### Calculated estimated Vickers hardness and mean nearest-neighbour distance for crystals that contain phosphorus

VASP was used with r2SCAN for all entries. The table holds estimated Vickers hardness and mean nearest-neighbour distance. It covers 15 crystals that contain phosphorus.

| crystal | estimated Vickers hardness (GPa) | mean nearest-neighbour distance (Å) |
|---|---|---|
| B4PN3 (P-43m) | 41.67 | 1.6656 |
| B2AsP (P-4m2) | 23.30 | 2.0002 |
| Al4PN3 (P-43m) | 14.66 | 1.9899 |
| Ga4PN3 (P-43m) | 13.86 | 2.0359 |
| AlGaPN (Pmm2) | 11.30 | 2.0658 |
| Al4AsP3 (P-43m) | 7.60 | 2.3849 |
| Al4As3P (Pmm2) | 7.09 | 2.4165 |
| Al2InP3 (P3m1) | 6.80 | 2.3910 |
| In4PN3 (P-43m) | 6.79 | 2.2405 |
| AlInP2 (P3m1) | 6.23 | 2.4146 |
| AlGaIn2As2P2 (Fmm2) | 5.95 | 2.4549 |
| AlIn3P4 (P-43m) | 5.74 | 2.4506 |
| AlIn2AsP2 (I-4m2) | 5.53 | 2.4904 |
| GaIn2SbP2 (P3m1) | 5.22 | 2.5062 |
| GaIn2Sb2P (I-4m2) | 4.47 | 2.6324 |

A larger mean nearest-neighbour distance mostly goes with a lower estimated Vickers hardness. The link is not strict. An exception is Al4As3P compared with In4PN3. Its mean nearest-neighbour distance is larger: 2.4165 Å versus 2.2405 Å. Its estimated Vickers hardness is higher: 7.09 GPa versus 6.79 GPa. B4PN3 has the highest estimated Vickers hardness in the table, at 41.67 GPa. GaIn2Sb2P has the lowest, at 4.47 GPa.